We ran r2SCAN calculations in VASP for 9 crystals that contain oxygen, and the table gives their band gap, formation energy and mean nearest-neighbour distance. The mean atomic mass needs no calculation, since the formula already fixes it.

| crystal | mean atomic mass (u) | band gap (eV) | formation energy (eV/atom) | mean nearest-neighbour distance (Å) |
|---|---|---|---|---|
| BaSrPb2O6 (P4/mmm) | 73.53 | 0.00 | -1.888 | 2.30 |
| LaInO (P4/nmm) | 89.91 | 0.00 | -2.329 | 2.63 |
| Ba2MnCu2Se2O2 (I4/mmm) | 71.85 | 0.00 | -1.685 | 2.44 |
| MgZn3O4 (R-3m) | 35.56 | 2.23 | -1.928 | 2.12 |
| TiSi2GeO8 (P3) | 25.39 | 4.82 | -2.743 | 1.64 |
| Sc3Al3WO12 (R3) | 31.14 | 3.85 | -3.264 | 1.90 |
| V3WO8 (C2/m) | 38.72 | 0.00 | -2.592 | 1.93 |
| KNO3 (R3m) | 20.22 | 3.52 | -1.066 | 1.56 |
| SiO2 (fluorite) | 20.03 | 2.68 | -1.714 | 1.96 |

Crystals with a larger band gap mostly have a smaller mean nearest-neighbour distance. Compare MgZn3O4 with V3WO8. With 2.23 eV, MgZn3O4 has a larger band gap than V3WO8 (0.00 eV), and still its mean nearest-neighbour distance of 2.12 Å is larger than that of V3WO8, which is 1.93 Å. No crystal here exceeds the mean nearest-neighbour distance of LaInO, which is 2.63 Å, and none falls below that of KNO3, which is 1.56 Å.